Calculations with PET-OMat-S in UPET gave the substitution energy, change in volume per atom and distance to the site's neighbours of 14 point defects in crystals that contain gallium, which the table reports.

| crystal | crystal structure | defect | substitution energy (eV) | change in volume (%) | mean distance to neighbours (Å) |
|---|---|---|---|---|---|
| Ti2Ga | P6_3/mmc | Sn-doped, cell of 36 atoms | 0.329 | 1.117 | 2.885 |
| GaSb | zinc blende | Na-doped, cell of 32 atoms | 1.267 | 1.639 | 2.877 |
| Ga4FeCo3 | P4/mmm | Hg-doped, cell of 32 atoms | 1.967 | 3.902 | 2.702 |
| Cr3Ga | Pm-3n | Zn-doped, cell of 32 atoms | 0.861 | −0.034 | 2.559 |
| GaInSbP | R3m | Zn-doped, cell of 28 atoms | −0.326 | −2.714 | 2.549 |
| Ga4CdAs4Se | R3m | Ge-doped, cell of 30 atoms | 0.924 | 0.659 | 2.521 |
| LuGa5Co | P4/mmm | Al-doped, cell of 28 atoms | −0.095 | −0.138 | 2.487 |
| AlGa2As2P | I-4m2 | Zn-doped, cell of 30 atoms | 0.791 | −0.069 | 2.458 |
| Al2GaInO6 | Cm | Hg-doped, cell of 30 atoms | 7.840 | 5.736 | 2.343 |
| InGaZnO4 | R3m | Ca-doped, cell of 28 atoms | −1.484 | 1.102 | 2.342 |
| GaAlN2 | Cm | As-doped, cell of 24 atoms | 4.521 | 7.451 | 2.266 |
| ScAlGa2N4 | P-42m | Cd-doped, cell of 32 atoms | 4.464 | 2.979 | 2.266 |
| Ga4AsN3 | P-43m | Al-doped, cell of 32 atoms | −1.315 | −0.490 | 2.052 |
| ScAl2GaN4 | Pm | Zn-doped, cell of 32 atoms | 1.885 | 0.689 | 2.040 |

As a tendency, the crystals with the higher substitution energies also have the larger changes in volume per atom. Compared with Ca-doped InGaZnO4, Zn-doped AlGa2As2P has a higher substitution energy (0.791 eV against −1.484 eV) but a change in volume per atom that is smaller (−0.069 % against 1.102 %). This pair runs against the tendency. The mean substitution energy is 3.900 eV among the 5 crystals that contain aluminium and 0.236 eV among the others. Defect energies are given for neutral defects, with atoms exchanged with the pure elements.